Here we compare 8 crystals of space group P3m1 that contain carbon. We calculate their formation energy, density and mean nearest-neighbour distance with MACE-MPA-0, using MACE 0.3.16.

```
crystal     formation energy (eV/atom)  density (g/cm³)  mean nearest-neighbour distance (Å)
Ge3Sn2C3                        0.5991              5.9                               1.9924
Si5C3                           0.0682              3.0                               1.9042
VGaGeC                          0.2171              5.5                               2.1518
Nb2Si3C5                       −0.0795              4.6                               1.9570
TaCr4CN4                       −0.4095              8.7                               2.0496
Sn3CO8                         −1.1229              3.0                               1.6884
Si6Ge7Pb2C                      0.2811              5.1                               2.3740
TaGeSnC                         0.6153              8.6                               2.2900
```

Crystals with a larger mean nearest-neighbour distance mostly have a higher formation energy as well. The tendency fails for VGaGeC against Ge3Sn2C3: the mean nearest-neighbour distance of VGaGeC is larger (2.1518 Å versus 1.9924 Å), and still its formation energy is lower (0.2171 eV/atom versus 0.5991 eV/atom). The trend fails for TaCr4CN4 and Si5C3 too. Here TaCr4CN4 carries the larger mean nearest-neighbour distance (2.0496 Å against 1.9042 Å), while the formation energy of TaCr4CN4, −0.4095 eV/atom, is lower than the 0.0682 eV/atom of Si5C3. The mean nearest-neighbour distance is largest for Si6Ge7Pb2C and smallest for Sn3CO8: 2.3740 Å against 1.6884 Å. Such calculations say nothing about whether each crystal can be made. Some of the crystals listed exist only on paper.